Calculated layer spacing and interlayer binding energy of sheets that contain bismuth

The table lists 6 sheets that contain bismuth with their layer spacing and interlayer binding energy. All values were calculated with PET-OMAD-S+D3(BJ) in UPET.

```
crystal                           form  layer spacing (Å)  binding energy of the two layers (J/m²)
InBiTe2Se      turned 180°, Te over Se              9.554                                    0.665
ScBiTeSe2         parallel, Te over Se             10.274                                    0.451
BiSbTe3           parallel, Te over Te             10.957                                    0.387
Bi2S3      parallel, S over a deeper S              8.945                                    0.544
BiSbTe2S       turned 180°, Te over Te             10.512                                    0.390
Bi2Te2Se          parallel, Te over Bi              9.989                                    0.614
```

Of all crystals in the table, InBiTe2Se has the highest interlayer binding energy and BiSbTe3 the lowest. As a tendency, the interlayer binding energy is lower in crystals whose layer spacing is larger.

InBiTe2Se and Bi2S3 break the tendency. With 9.554 Å, InBiTe2Se has a larger layer spacing than Bi2S3, which has 8.945 Å. Yet the interlayer binding energy of InBiTe2Se, 0.665 J/m², is higher than that of Bi2S3, 0.544 J/m². The 3 crystals that contain selenium have a mean interlayer binding energy of 0.577 J/m². The others have a mean of 0.440 J/m².